## Crystals of three elements: bulk modulus and minimum optical phonon frequency

Below are bulk modulus and minimum optical phonon frequency of 10 crystals of three elements. All values were calculated in the unnamed plane-wave code with PBEsol.

```json
[
  {"crystal": "VSiO4", "structure": "I4_1md", "bulk modulus (GPa)": 274, "min. optical phonon at Γ (cm⁻¹)": 194.52},
  {"crystal": "HfCu2Si2", "structure": "I4/mmm", "bulk modulus (GPa)": 162, "min. optical phonon at Γ (cm⁻¹)": 137.08},
  {"crystal": "Pd3RuSi8", "structure": "Pm-3m", "bulk modulus (GPa)": 156, "min. optical phonon at Γ (cm⁻¹)": 102.02},
  {"crystal": "In2Ni2Au", "structure": "P3m1", "bulk modulus (GPa)": 128, "min. optical phonon at Γ (cm⁻¹)": 87.41},
  {"crystal": "Y2GaN3", "structure": "P3m1", "bulk modulus (GPa)": 123, "min. optical phonon at Γ (cm⁻¹)": 54.99},
  {"crystal": "Mg2GeO4", "structure": "P-3m1", "bulk modulus (GPa)": 113, "min. optical phonon at Γ (cm⁻¹)": 121.33},
  {"crystal": "Ba3Au2O6", "structure": "I4/mmm", "bulk modulus (GPa)": 103, "min. optical phonon at Γ (cm⁻¹)": 50.62},
  {"crystal": "Zr2GaSb3", "structure": "P-4m2", "bulk modulus (GPa)": 102, "min. optical phonon at Γ (cm⁻¹)": 86.66},
  {"crystal": "Ge2Pb3C", "structure": "P3m1", "bulk modulus (GPa)": 49, "min. optical phonon at Γ (cm⁻¹)": 26.45},
  {"crystal": "KInSe2", "structure": "R-3m", "bulk modulus (GPa)": 40, "min. optical phonon at Γ (cm⁻¹)": 89.88}
]
```

VSiO4 has the highest minimum optical phonon frequency (194.52 cm⁻¹), Ge2Pb3C the lowest minimum optical phonon frequency (26.45 cm⁻¹). Where the minimum optical phonon frequency is higher, the bulk modulus is mostly higher as well. KInSe2 is an exception: its minimum optical phonon frequency is higher than that of Y2GaN3 (89.88 cm⁻¹ against 54.99 cm⁻¹), yet its bulk modulus is lower (40 GPa against 123 GPa).